The table lists the electron affinity, effective electron mass and minimum direct gap of 11 single layers, which we calculate with r2SCAN in VASP 6.6.1.

```
crystal,electron affinity (eV),electron mass (mₑ),minimum direct gap (eV)
BiSb3Te3Se3,4.6,0.126,1.1
VReSe4,4.3,0.617,1.2
BaSb2Te4,4.6,0.132,1.4
Bi2Se3,5.0,0.126,1.6
HgBr2,4.8,0.557,2.5
Ga2SeS,3.6,0.349,2.8
ZnMoTeO6,4.8,1.009,3.6
MgH2O2,0.7,0.768,4.0
AlN,2.1,0.532,4.2
CaI2,2.7,0.647,4.9
CsF,0.3,0.860,5.3
```

We see minimum direct gap and effective electron mass move together in most rows: a crystal with a larger minimum direct gap usually has a larger effective electron mass. Ga2SeS and VReSe4 go against this tendency. The minimum direct gap of Ga2SeS is larger (2.8 eV against 1.2 eV), yet its effective electron mass is smaller (0.349 mₑ against 0.617 mₑ).

We split the table into the 4 crystals that contain selenium and the others. The mean minimum direct gap is 1.7 eV for the first group and 3.7 eV for the second. CsF has the largest minimum direct gap in the table, 5.3 eV, and BiSb3Te3Se3 has the smallest minimum direct gap, 1.1 eV.